For 8 bromine-doped crystals, the distance to the site's neighbours and change in volume per atom were obtained from rev-vdW-DF2 calculations in CP2K 2026.2 and are collected in the following table.

| crystal | crystal structure | defect | mean distance to neighbours (Å) | change in volume (%) |
|---|---|---|---|---|
| TaMo3S8 | Pmm2 | Br-doped, cell of 24 atoms | 2.6324 | 1.4 |
| W2TeS3 | Pmn2_1 | Br-doped, cell of 24 atoms | 2.6861 | -1.8 |
| NbMoSeS3 | P3m1 | Br-doped, cell of 24 atoms | 2.6867 | 1.4 |
| AlAs | zinc blende | Br-doped, cell of 54 atoms | 2.7666 | 0.8 |
| ZrSnSe3S | P3m1 | Br-doped, −1% biaxial strain in the (0001) plane, cell of 24 atoms | 2.8181 | 0.2 |
| HfTe2 | CdI2 type | Br-doped, cell of 27 atoms | 2.8509 | -0.3 |
| LiI | rock salt | Br-doped, cell of 32 atoms | 2.8547 | -1.5 |
| PbS | rock salt | Br-doped, cell of 32 atoms | 3.1914 | 1.5 |

The distance to the site's neighbours ranges from 2.6324 Å for Br-doped TaMo3S8 to 3.1914 Å for Br-doped PbS. No consistent trend linking the change in volume per atom to the distance to the site's neighbours can be identified from the values listed. A similar distance to the site's neighbours does not imply a similar change in volume per atom, as shown by Br-doped W2TeS3 (2.6861 Å, -1.8 %) and Br-doped NbMoSeS3 (2.6867 Å, 1.4 %).